The table below lists band gap and mean nearest-neighbour distance for 17 crystals of space group R3m. All values were calculated with r2SCAN+D4 in VASP 6.6.1.

| crystal | band gap (eV) | mean nearest-neighbour distance (Å) |
|---|---|---|
| In4SbAs2P | 0.0 | 2.628 |
| GaSbTe2Se | 0.0 | 2.838 |
| Hg4Te3Se | 0.0 | 2.772 |
| BiSbSe3 | 0.4 | 2.860 |
| BiSbTe3 | 0.5 | 3.063 |
| Sb2TeSe2 | 0.6 | 2.904 |
| InTe | 0.8 | 2.817 |
| BiSbS3 | 0.8 | 2.734 |
| Sb2TeSeS | 0.8 | 2.855 |
| InSe | 0.8 | 2.647 |
| Sb2TeS2 | 0.8 | 2.818 |
| MgZn2In2O6 | 1.0 | 1.999 |
| Zn2Cd2Te3Se | 1.0 | 2.617 |
| ZnCdSe2 | 1.2 | 2.495 |
| Zn4CdSe2S3 | 1.8 | 2.374 |
| Be4CdSe2S3 | 2.5 | 2.179 |
| Al2Ga3N5 | 2.8 | 1.909 |

The mean nearest-neighbour distance ranges from 1.909 Å for Al2Ga3N5 to 3.063 Å for BiSbTe3. In most cases, a larger band gap goes with a smaller mean nearest-neighbour distance. Sb2TeSeS and In4SbAs2P go against this. Sb2TeSeS has the larger band gap (0.8 eV against 0.0 eV), yet its mean nearest-neighbour distance is larger: 2.855 Å against 2.628 Å. Compare also Sb2TeSe2 with Hg4Te3Se. The band gap is larger for Sb2TeSe2 (0.6 eV) than for Hg4Te3Se (0.0 eV). The mean nearest-neighbour distance does not follow. It is larger for Sb2TeSe2 (2.904 Å) than for Hg4Te3Se (2.772 Å). Going down the group, with all else fixed, the mean nearest-neighbour distance grows steadily: BiSbS3 2.734 Å, BiSbSe3 2.860 Å, BiSbTe3 3.063 Å.